Formation energies for crystals of space group Imm2

The formation energies of 16 crystals of space group Imm2 were calculated with AM05 in SIESTA and are listed below. The mean atomic mass is not a calculated result. It follows from the formula.

| crystal | mean atomic mass (u) | formation energy (eV/atom) |
|---|---|---|
| Mg2Zn3O5 | 32.47 | -1.90 |
| TiVMoN3 | 39.46 | -1.25 |
| Al2W2S5O3 | 52.50 | -1.20 |
| Al2W2S7O | 55.17 | -0.75 |
| AlGaTeS2 | 57.69 | -0.74 |
| TiNb3N2 | 59.10 | -1.16 |
| Zn3Cd2TeS4 | 67.68 | -0.55 |
| Ta2Mo2Si7Ge | 68.59 | -0.54 |
| SiSn | 73.40 | 0.15 |
| TaNbCS | 79.48 | -0.75 |
| Ga2InAs3 | 79.84 | -0.29 |
| ZnCd4Se3S2 | 81.61 | -0.59 |
| Cd2SnTeS2 | 89.21 | -0.39 |
| ZnHg4Se3S2 | 116.88 | -0.36 |
| Hg3SeS2 | 124.14 | -0.37 |
| GeBi2Te3Se | 136.05 | -0.09 |

Formation energy: maximum 0.15 eV/atom (SiSn), minimum -1.90 eV/atom (Mg2Zn3O5). Mean atomic mass and formation energy mostly rise together: a higher mean atomic mass usually means a higher formation energy. Cd2SnTeS2 and SiSn go against this. Cd2SnTeS2 has the higher mean atomic mass (89.21 u against 73.40 u), yet its formation energy is lower: -0.39 eV/atom against 0.15 eV/atom. For the 3 crystals that contain oxygen, the formation energy averages -1.28 eV/atom. For the remaining crystals it averages -0.53 eV/atom.